The table below collects the basal-plane product of resistivity and mean free path and Drude plasma energy for 7 elemental crystals, computed with optB88-vdW in VASP 6.6.1.

```
crystal  structure  basal-plane product of resistivity and mean free path (×10⁻¹⁶ Ω m²)  Drude plasma energy (eV)
Ru             hcp                                                                  5.1                     8.715
Tc             hcp                                                                  5.6                     8.148
Os             hcp                                                                  6.3                     8.418
Re             hcp                                                                  6.9                     7.612
Ti             hcp                                                                 12.5                     3.889
Ti          P6/mmm                                                                 13.2                     3.206
Be             hcp                                                                 17.7                     5.593
```

As a rough rule in this table, a larger basal-plane product of resistivity and mean free path goes along with a lower Drude plasma energy, with some exceptions. Take Os and Tc, though. The basal-plane product of resistivity and mean free path of Os is larger, 6.3 ×10⁻¹⁶ Ω m² to 5.6 ×10⁻¹⁶ Ω m², but its Drude plasma energy, at 8.418 eV, is higher than the 8.148 eV of Tc. Of all the crystals here, Ru gives the highest Drude plasma energy, 8.715 eV, and Ti (P6/mmm) the lowest Drude plasma energy, 3.206 eV.